Here are 7 films with (11-20) faces with their minimum direct gap and ionisation energy, all calculated with PBE0@PBE in GPAW. For the structures, I rely on relaxations done with PBEsol before the present calculations.

| crystal | crystal structure | film | minimum direct gap (eV) | ionisation energy (eV) |
|---|---|---|---|---|
| RbBa2PCl2(11-20) | P-6m2 | 6.7 Å | 1.745 | 3.17 |
| AlIn2Sb3(11-20) | P3m1 | 9.1 Å | 2.231 | 5.31 |
| Cd2PI(11-20) | P3m1 | 10.9 Å | 2.431 | 5.80 |
| Ga2AsP(11-20) | R3m | 3.9 Å | 3.271 | 6.14 |
| AlGaB2N4(11-20) | P3m1 | 4.3 Å | 3.591 | 6.22 |
| GaAlN2(11-20) | P3m1 | 6.3 Å | 4.259 | 7.12 |
| MgZnO2(11-20) | R3m | 4.9 Å | 4.694 | 7.33 |

The order by ionisation energy and the order by minimum direct gap are identical for every crystal in the table. Of the crystals in the table, 3 contain phosphorus. Their mean minimum direct gap is 2.482 eV, against 3.694 eV for the others. The minimum direct gap ranges from 1.745 eV for RbBa2PCl2(11-20) up to 4.694 eV for MgZnO2(11-20).